## How point defects in crystals that contain aluminium compare in maximum gap near the Fermi level and maximum atomic spin moment

Here are 15 point defects in crystals that contain aluminium, each with its maximum gap near the Fermi level and maximum atomic spin moment. The numbers come from calculations with PBE0, run in VASP. The crystal structures were relaxed beforehand with r2SCAN.

\begin{tabular}{lrrrr}
\hline
crystal & crystal structure & defect & max. gap near the Fermi level (eV) & max. spin moment of an atom (μB) \\
\hline
AlGa4InP6 & P3m1 & Fe-doped, cell of 36 atoms & 1.6 & 3.74 \\
Sc3Al3WO12 & R3 & O interstitial, cell of 39 atoms & 2.2 & 0.81 \\
Al4BAs5 & R3m & Ti-doped, cell of 30 atoms & 0.5 & 0.68 \\
AlIn2N3 & P3m1 & In vacancy (site 1 of 2), cell of 23 atoms & 1.4 & 0.58 \\
Al2SiO5 & P-1 & Zn-doped, cell of 32 atoms & 6.0 & 0.43 \\
AlCuCl4 & P-42c & Cu vacancy, cell of 23 atoms & 4.7 & 0.35 \\
Al4GaInAs6 & C222 & Sn-doped, cell of 24 atoms & 0.8 & 0.35 \\
LuAlO3 & R3c & 25\% Cd & 5.1 & 0.14 \\
AlIn3S6 & R3 & Hg-doped, cell of 30 atoms & 1.4 & 0.12 \\
ScAl2InS6 & R3 & Hg-doped, cell of 40 atoms & 2.5 & 0.10 \\
AlGaIn3As5 & R3m & As vacancy (next to 1 Al and 3 In), cell of 29 atoms & 0.2 & 0.09 \\
Al4InAs2P3 & R3m & P vacancy (next to 3 Al and 1 In), cell of 29 atoms & 0.3 & 0.09 \\
Al5InAs5P & Cm & As vacancy (site 1 of 5), cell of 35 atoms & 1.0 & 0.08 \\
KAlSiO4 & P31c & 25\% Ba & 5.0 & 0.06 \\
AlP & Pa-3 & P vacancy, cell of 31 atoms & 1.2 & 0.06 \\
\hline
\end{tabular}

Split the table in two. The 3 crystals that contain gallium average 1.39 μB in maximum atomic spin moment, and the remaining ones average 0.29 μB. In this table, the maximum gap near the Fermi level and the maximum atomic spin moment show no clear relation.